Minimum direct gaps for crystals that contain nitrogen

The minimum direct gaps of 7 crystals that contain nitrogen in this table come from revPBE calculations in SIESTA. The crystal structures were relaxed beforehand with r2SCAN. Unlike the other columns, mean atomic mass needs no calculation beyond the formula.

```
crystal          minimum direct gap (eV)  mean atomic mass (u)
AlNO4 (P3_121)                      5.83                 17.50
Na3PN2O6 (Imm2)                     2.42                 18.66
Si5Ge7N16 (P1)                      3.65                 31.18
TiGeN2O (Cm)                        2.12                 32.90
Sc5AlInN7 (Cm)                      1.15                 33.19
Y2GaInN4 (R-3m)                     1.79                 52.30
LaZrNO2 (Pmma)                      1.42                 55.23
```

AlNO4 has the largest minimum direct gap in the table, 5.83 eV, and Sc5AlInN7 the smallest, 1.15 eV. The minimum direct gap and the mean atomic mass tend to move in opposite directions: a larger minimum direct gap mostly comes with a lower mean atomic mass. Compare Si5Ge7N16 and Na3PN2O6: the minimum direct gap is larger for Si5Ge7N16 (3.65 eV, against 2.42 eV), but the mean atomic mass is higher (31.18 u, against 18.66 u).

Calculations of this kind leave open whether all these crystals can be made. Some exist only on paper.